### Films with (100) faces, computed density of states near the Fermi level and work function

Calculations with r2SCAN+rVV10 in VASP 6.6.1 gave density of states near the Fermi level and work function for 14 films with (100) faces. The results are listed below. Before these calculations, the structures had been relaxed with r2SCAN.

```
crystal        crystal structure    film  DOS within 0.2 eV of the Fermi level (states/eV per atom)  work function (eV)
CrP2(100)                   C2/m  10.6 Å                                                       0.38               4.726
LaRhGe3(100)                I4mm   6.6 Å                                                       0.34               4.031
GaRu3(100)                I4/mmm   7.4 Å                                                       1.36               4.907
TaSiAs(100)               P4/nmm   5.2 Å                                                       0.77               4.819
NiSi(100)                   Pmmn   8.8 Å                                                       0.38               4.915
Sc2AlSi2(100)             P4/mbm  16.4 Å                                                       0.43               3.623
MgSc2Ga2(100)             P4/mbm   7.2 Å                                                       0.88               3.741
TlAuSe2(100)               I-4m2   3.7 Å                                                       1.04               5.611
TiSi(100)                   Cmmm   9.0 Å                                                       0.74               3.955
Nb2Mo3(100)                 C2/m   6.5 Å                                                       1.13               4.111
RuB2(100)                   Pmmn   8.6 Å                                                       0.27               5.118
Y2Pd2Pb(100)              P4/mbm  11.6 Å                                                       0.47               3.130
Cd(100)                   I4/mmm  13.4 Å                                                       0.33               3.985
HfSi(100)                   Pnma   3.4 Å                                                       0.81               3.090
```

GaRu3(100) has the highest density of states near the Fermi level in the table, 1.36 states/eV per atom. The lowest density of states near the Fermi level belongs to RuB2(100), with 0.27 states/eV per atom. In this table, the work function does not follow the density of states near the Fermi level in any clear way.